For 10 crystals that contain iron, we calculated the maximum atomic spin moments with LDA as implemented in SIESTA 5.4.2. The calculations used structures that had previously been relaxed with PBE. The mean atomic mass follows from the formula alone and does not come from the calculations.

```
crystal       structure  max. spin moment of an atom (μB)  mean atomic mass (u)
TaFeS4             Cmmm                               1.1                  60.8
Fe3Ni2             C2/m                               2.6                  57.0
MnGa2FeF10         C2/m                               4.7                  31.4
Fe3Se2S        P6_3/mmc                               2.7                  59.6
ZrFe6Si6         P6/mmm                               1.0                  45.8
HfFe            WC type                               1.2                 117.2
Mg2CrFe          P4/mmm                               3.9                  39.1
FeNiO2             Imma                               3.7                  36.6
FeO                R-3m                               3.3                  35.9
Fe3Ni2Ir4Si3      P-3m1                               2.7                  94.8
```

The maximum atomic spin moment mostly decreases as the mean atomic mass increases, so a higher mean atomic mass usually means a smaller maximum atomic spin moment. The tendency does not hold for Fe3Ni2Ir4Si3 and ZrFe6Si6. Although Fe3Ni2Ir4Si3 has a higher mean atomic mass, 94.8 u compared with 45.8 u, its maximum atomic spin moment of 2.7 μB is larger than the 1.0 μB of ZrFe6Si6. The maximum atomic spin moment is largest for MnGa2FeF10 and smallest for ZrFe6Si6.